# Films with (010) faces and their calculated work function, mean nearest-neighbour distance and surface energy

For 15 films with (010) faces, the work function, mean nearest-neighbour distance and surface energy listed in the table are results of calculations carried out with GPAW at the PBEsol level.

```
crystal         crystal structure    film  work function (eV)  mean nearest-neighbour distance (Å)  surface energy (J/m²)
WMoO4(010)                   Cmmm  10.5 Å               5.140                                 1.94                  1.554
Si3Ge3SnC(010)                 Cm   5.8 Å               4.878                                 2.18                  1.085
TaMo(010)                    Cmmm   6.9 Å               4.841                                 2.72                  2.893
NiPtSiGe(010)              Pmc2_1  17.6 Å               4.766                                 2.35                  2.110
TiMo2S4(010)                 C2/m   4.7 Å               4.682                                 2.33                  1.143
FeNiB2(010)                Pmn2_1  15.3 Å               4.556                                 1.95                  2.810
HfPdSi(010)                  Pnma   3.8 Å               4.556                                 2.55                  2.210
NbMn(010)                    Cmmm   6.7 Å               4.443                                 2.55                  2.263
VW2Si6(010)                  Immm   7.8 Å               4.391                                 2.52                  2.642
NbAl6W(010)                  C2/m   3.9 Å               4.354                                 2.61                  2.097
MgScGe2(010)                 Amm2   4.0 Å               4.243                                 2.63                  1.269
Sn3Te2Se(010)                C2/m   6.6 Å               4.204                                 2.98                  0.506
In8CuAu(010)                 C222  11.9 Å               4.102                                 2.73                  0.536
TiAl2(010)                   Pmmn   9.4 Å               4.039                                 2.76                  1.666
Ta2NbC3(010)                 Immm   4.4 Å               3.415                                 2.13                  1.945
```

Within this table, the surface energy and the work function show no clear relation to each other.